**Band gap and mean nearest-neighbour distance of sheets that contain zirconium**

Calculated values of band gap and mean nearest-neighbour distance are reported here for 9 sheets that contain zirconium. They were obtained with VASP at the rev-vdW-DF2 level.

```
crystal,form,band gap (eV),mean nearest-neighbour distance (Å)
Zr3Te3Se2S,single layer,0.00,2.73
ZrHf4Se10,2 layers,0.40,2.67
ZrHfTe2S2,single layer,0.00,2.66
ZrHf2TiSe8,single layer,0.15,2.61
ZrSn2Se3S3,single layer,0.31,2.61
ZrSe3,single layer,0.33,2.57
ZrSnS4,single layer,0.24,2.57
ZrHfS4,single layer,1.10,2.55
ZrPtSe2S2,single layer,0.59,2.48
```

The values of mean nearest-neighbour distance span the interval between 2.48 Å, for ZrPtSe2S2, and 2.73 Å, for Zr3Te3Se2S. In most cases, a crystal whose band gap is larger has a mean nearest-neighbour distance that is smaller. ZrHf4Se10 and ZrSnS4 depart from this trend: ZrHf4Se10 has the larger band gap (0.40 eV against 0.24 eV), yet its mean nearest-neighbour distance is larger (2.67 Å against 2.57 Å).